The density and effective hole mass of crystals that contain arsenic as calculated

The table below lists 14 crystals that contain arsenic together with their density and effective hole mass, all of which were calculated with PBE in VASP 6.6.1.

```
crystal        structure  density (g/cm³)  hole mass (mₑ)
Hf2AsClO2           P2_1            8.532             0.6
Li4Zn3CdAs4        P-43m            4.732             0.1
AlGa2As3              R3            4.570             0.1
Al2In3As3P2          R3m            4.403             0.1
Ba2NaLiAs2         P-62m            4.252             0.3
AlInAsP              R3m            4.125             0.2
Al2SbAs           Pmn2_1            3.895             0.3
Al3Ga2SbAs2P2         Cm            3.894             0.3
Al2In2AsP3           R3m            3.870             0.2
AlGaAsP             Pmm2            3.790             0.2
Al5GaAs5P           Pmm2            3.655             0.3
Al8As7P               Cm            3.452             0.2
Ca6SbAsN2          Fm-3m            3.441             0.2
Al5As2P3            Imm2            2.866             0.3
```

The two ends of the table in density are Hf2AsClO2, with 8.532 g/cm³, and Al5As2P3, with 2.866 g/cm³, the former having the highest density and the latter the lowest density. Knowing the density of a crystal in this table tells us little about its effective hole mass, since the two are not related in any evident way. Grouping the table in two, the 10 crystals that contain aluminium reach a mean density of 3.852 g/cm³, and the other crystals one of 5.239 g/cm³. Calculations like these leave open whether every crystal listed here can be made. Some of them exist only on paper.